We calculated minimum direct gaps for 7 crystals that contain tin with SCAN, using VASP. The table gives the results. The underlying structures come from a prior relaxation with PBE. The mean atomic mass column follows directly from each formula and was not calculated.

<table>
<tr><th>crystal</th><th>structure</th><th>mean atomic mass (u)</th><th>minimum direct gap (eV)</th></tr>
<tr><td>GeSnTeS</td><td>R3m</td><td>87.75</td><td>0.5</td></tr>
<tr><td>Rb4SnO4</td><td>P-1</td><td>58.29</td><td>2.6</td></tr>
<tr><td>SrSnO3</td><td>cubic perovskite</td><td>50.87</td><td>2.5</td></tr>
<tr><td>SnO2</td><td>Pbcn</td><td>50.24</td><td>1.5</td></tr>
<tr><td>TiSn2N4</td><td>I-42d</td><td>48.76</td><td>1.6</td></tr>
<tr><td>Zn3SnO4</td><td>P3m1</td><td>47.36</td><td>0.7</td></tr>
<tr><td>TiSnO4</td><td>Cmmm</td><td>38.43</td><td>2.1</td></tr>
</table>

The mean atomic mass varies without clear regard to the minimum direct gap.